This table reports calculated minimum direct gaps for 11 crystals that contain chlorine. The calculations were made with GLLB-SC in GPAW 26.7.0. The crystal structures were relaxed beforehand with a different method, LDA. I obtained the mean atomic mass from the formula, not from the calculations.

```
crystal	mean atomic mass (u)	minimum direct gap (eV)
Cs2TeCl6 (Fm-3m)	67.3	4.1
Cs2GeCl6 (Fm-3m)	61.2	4.0
K3ClO (Pm-3m)	33.7	4.7
Rb2TeCl6 (Fm-3m)	56.8	3.9
RbNaPb2Cl6 (P4/mmm)	73.6	2.9
Tl2TeCl6 (Fm-3m)	83.2	3.7
K2BrCl (R-3m)	48.4	9.0
Rb4Ca3CdCl12 (Im-3m)	50.0	7.7
K2ICl (R-3m)	60.1	7.4
CaClF (half-Heusler)	31.5	11.1
Na3ClO (Pm-3m)	24.1	6.2
```

The minimum direct gap ranges from 2.9 eV for RbNaPb2Cl6 to 11.1 eV for CaClF. The table shows a general trend of smaller minimum direct gaps in crystals with higher mean atomic masses.

Compared with Na3ClO, K2BrCl has a higher mean atomic mass, 48.4 u against 24.1 u. Its minimum direct gap, however, is larger: 9.0 eV for K2BrCl and 6.2 eV for Na3ClO. Cs2GeCl6 and K2ICl are almost alike in mean atomic mass, at 61.2 u and 60.1 u, while their minimum direct gap differs clearly, being 4.0 eV for Cs2GeCl6 and 7.4 eV for K2ICl.